### Table of minimum direct gaps for crystals that contain tantalum

For 13 crystals that contain tantalum, the minimum direct gaps were computed with PW91 using GPAW 26.7.0, and the results are collected in the following table. All structures were relaxed beforehand with PBEsol, and these geometries were kept for the present calculations. The mean atomic mass in the table is not a calculated result but follows from the chemical formula.

```
crystal      structure  minimum direct gap (eV)  mean atomic mass (u)
Li2TaNbO6           R3                    3.365                  38.4
TaAlFe2        Heusler                    0.351                  79.9
YTaO4             C2/c                    4.144                  55.6
Ta2O5             Pbam                    2.993                  63.1
TaNO              C2/m                    2.473                  70.3
Ta3AgO8           Pmmn                    1.507                  64.9
Ta3CuO8           Pmmn                    0.409                  61.2
TaNbO5            I4mm                    1.339                  50.6
TaAlO4            Pbcn                    3.452                  45.3
Ta2O5           I4/mmm                    1.679                  63.1
Ta2BiPTe4O4         Cm                    0.276                  98.0
LiTaO3             R3c                    3.597                  47.2
NaTa3O8           Pmmn                    3.200                  57.8
```

The smallest minimum direct gap was calculated for Ta2BiPTe4O4, 0.276 eV, whereas YTaO4 reaches the largest minimum direct gap in the set, 4.144 eV. An inverse relation between minimum direct gap and mean atomic mass is observed: a larger minimum direct gap mostly goes with a lower mean atomic mass. This does not hold for Ta2O5 (Pbam) compared with TaNbO5. With a larger minimum direct gap, 2.993 eV versus 1.339 eV, Ta2O5 (Pbam) nonetheless has a higher mean atomic mass, 63.1 u versus 50.6 u.